**Films that contain titanium: calculated work function and density of states near the Fermi level**

The following table gives calculated work function and density of states near the Fermi level for 7 films that contain titanium. The calculations used vdW-DF2 and were carried out in SIESTA. Before these calculations, all structures had been relaxed with PBE.

```json
[
  {"crystal": "TiAl2CoNi2(11-20)", "crystal structure": "P3m1", "film": "8.2 Å", "work function (eV)": 4.3, "DOS within 0.2 eV of the Fermi level (states/eV per atom)": 0.753},
  {"crystal": "TiNiSi2(100)", "crystal structure": "Pmn2_1", "film": "7.6 Å", "work function (eV)": 4.3, "DOS within 0.2 eV of the Fermi level (states/eV per atom)": 0.476},
  {"crystal": "Ti2PBr(11-20)", "crystal structure": "P-6m2", "film": "5.1 Å", "work function (eV)": 4.4, "DOS within 0.2 eV of the Fermi level (states/eV per atom)": 0.933},
  {"crystal": "TiC(110)", "crystal structure": "rock salt", "film": "9.2 Å", "work function (eV)": 3.9, "DOS within 0.2 eV of the Fermi level (states/eV per atom)": 0.393},
  {"crystal": "Ti2CN(11-20)", "crystal structure": "R-3m", "film": "4.5 Å", "work function (eV)": 3.8, "DOS within 0.2 eV of the Fermi level (states/eV per atom)": 0.448},
  {"crystal": "TiVO4(010)", "crystal structure": "Cmmm", "film": "13.2 Å", "work function (eV)": 5.8, "DOS within 0.2 eV of the Fermi level (states/eV per atom)": 0.358},
  {"crystal": "TiCo(110)", "crystal structure": "CsCl type", "film": "10.5 Å", "work function (eV)": 3.7, "DOS within 0.2 eV of the Fermi level (states/eV per atom)": 0.880}
]
```

In this table, density of states near the Fermi level and work function show no clear relation to each other. The density of states near the Fermi level spans a range from 0.358 states/eV per atom for TiVO4(010) up to 0.933 states/eV per atom for Ti2PBr(11-20).